## Crystals that contain sodium: mean nearest-neighbour distance and band gap

The following table contains the mean nearest-neighbour distance and band gap of 16 crystals that contain sodium. None of the values are measured. They were obtained from calculations with PBE in GPAW 26.7.0. The mean atomic mass is derived from the composition given by the formula, not from any calculation.

| crystal | mean nearest-neighbour distance (Å) | band gap (eV) | mean atomic mass (u) |
|---|---|---|---|
| Na2SnTeO6 (R-3) | 2.03 | 1.16 | 39 |
| NaLaTi2O6 (P4/mmm) | 2.10 | 1.96 | 35 |
| Na2SrSnO4 (P-6m2) | 2.18 | 0.42 | 40 |
| NaInO2 (R-3m) | 2.29 | 1.95 | 42 |
| NaLaO2 (R-3m) | 2.50 | 3.90 | 48 |
| Na2BrF (Pmmn) | 2.51 | 3.26 | 36 |
| NaLiGe2 (Imm2) | 2.60 | 0.00 | 44 |
| Na3Li2Ag3Se4 (Cm) | 2.68 | 0.41 | 60 |
| NaSnHBr2 (P4/mmm) | 2.71 | 0.00 | 61 |
| NaLi4Ag3Se4 (P-43m) | 2.72 | 0.73 | 58 |
| NaLi2AgSe2 (P-4m2) | 2.75 | 1.23 | 50 |
| Na2Al2SiGe (P4mm) | 2.78 | 0.00 | 33 |
| NaLi4Tl3S4 (P-43m) | 2.84 | 0.95 | 66 |
| Cs5NaSe3 (P-62m) | 3.29 | 1.18 | 103 |
| NaPbI3 (cubic perovskite) | 3.44 | 1.37 | 122 |
| NaBi (P4/mmm) | 3.45 | 0.00 | 116 |

A higher mean atomic mass usually goes together with a larger mean nearest-neighbour distance in this table. Not every pair follows this rule. With 48 u against 33 u, NaLaO2 has a higher mean atomic mass than Na2Al2SiGe, but its mean nearest-neighbour distance is smaller: 2.50 Å compared with 2.78 Å. The largest mean nearest-neighbour distance in the table belongs to NaBi (3.45 Å), while Na2SnTeO6 has the smallest (2.03 Å).